**Calculated elastic constant C13 and elastic constant C12 of crystals that contain hafnium**

The table below lists the elastic constant C13 and elastic constant C12 of 10 crystals that contain hafnium, as calculated with SevenNet-l3i5 in SevenNet.

| crystal | C13 (GPa) | C12 (GPa) |
|---|---|---|
| Hf2SiGeO8 (I-4) | 147.5 | 183.0 |
| Sr3Hf2NbO9 (P4/mmm) | 85.7 | 86.1 |
| ZrHf2SnS8 (R3m) | 53.6 | 55.0 |
| Hf2CrN3 (P-3m1) | 220.3 | 285.9 |
| Hf2CN (P4/mmm) | 134.7 | 186.9 |
| Ba3HfSn2O9 (P4/mmm) | 81.1 | 78.5 |
| Mg2ZrHfSi2 (P-3m1) | 58.9 | 81.4 |
| HfVCN (P3m1) | 194.8 | 214.5 |
| HfTi4N5 (R-3m) | 200.7 | 182.6 |
| Zr3Hf3AlGe (R-3) | 89.7 | 77.7 |

In general, the elastic constant C12 is higher where the elastic constant C13 is higher. A counterexample is HfTi4N5, whose elastic constant C13 (200.7 GPa) is higher than that of Hf2CN (134.7 GPa) but whose elastic constant C12 (182.6 GPa) is lower than the value for Hf2CN (186.9 GPa).